I calculated the minimum direct gap, electron affinity and ionisation energy for 8 films with (100) faces with LDA, using SIESTA, and put the results in the table below. Structural relaxation was done separately, with PBEsol, before any of these values were calculated.

| crystal | crystal structure | film | minimum direct gap (eV) | electron affinity (eV) | ionisation energy (eV) |
|---|---|---|---|---|---|
| TaAlO4(100) | C2/m | 11.6 Å | 3.8 | 4.10 | 7.843 |
| K2PtH4(100) | I4/mmm | 5.7 Å | 3.0 | 1.87 | 4.824 |
| AlH3(100) | Pnnm | 8.1 Å | 2.7 | 3.20 | 5.462 |
| TaNO(100) | C2/m | 12.4 Å | 2.3 | 4.93 | 7.032 |
| Li3SbO4(100) | I4/mmm | 8.3 Å | 2.1 | 4.37 | 6.278 |
| Ga2O3(100) | C2/m | 17.9 Å | 2.1 | 5.24 | 7.351 |
| ScInO3(100) | C2/m | 23.0 Å | 2.1 | 4.31 | 6.328 |
| ZnGeN2(100) | Pna2_1 | 10.9 Å | 1.2 | 4.49 | 5.638 |

The largest electron affinity here belongs to Ga2O3(100), at 5.24 eV. The smallest electron affinity belongs to K2PtH4(100), at 1.87 eV. There is a general tendency for the minimum direct gap to be smaller where the electron affinity is larger, with some exceptions. One exception is TaNO(100) compared with Li3SbO4(100): the electron affinity of TaNO(100) is larger (4.93 eV against 4.37 eV), but its minimum direct gap is larger, at 2.3 eV against 2.1 eV. Likewise for Ga2O3(100) and ZnGeN2(100), the electron affinity is larger for Ga2O3(100) (5.24 eV, compared with 4.49 eV for ZnGeN2(100)), and still the minimum direct gap of Ga2O3(100) is larger (2.1 eV, compared with 1.2 eV). Split the table by whether the crystals contain oxygen: the 5 that do average 4.59 eV in electron affinity, the others 3.19 eV.